Crystals of two elements compared by formation energy and volume per atom

Listed below are 10 crystals of two elements together with their formation energy and volume per atom, as calculated in UPET at the PET-OMat-S level.

| crystal | structure | formation energy (eV/atom) | volume per atom (Å³) |
|---|---|---|---|
| Si5C3 | Cmm2 | 0.4548 | 12.6 |
| Ge3Sn | P-6m2 | 0.0454 | 27.0 |
| Al2Se3 | P6_1 | −0.8409 | 25.7 |
| AgAu | Pmmn | −0.0538 | 17.9 |
| VW2 | I4/mmm | −0.0867 | 15.2 |
| Mo5Ge3 | P6_3/mcm | −0.0007 | 15.4 |
| BiSb | zinc blende | 0.2562 | 45.6 |
| Ni2Ir7 | P-31m | 0.0353 | 13.8 |
| ThGa | Pnma | −0.5259 | 25.9 |
| FeSi | zinc blende | 0.7097 | 17.2 |

For the volume per atom, the extremes are BiSb (45.6 Å³) and Si5C3 (12.6 Å³), the former being the largest and the latter the smallest. The formation energy and the volume per atom show no obvious connection across these crystals.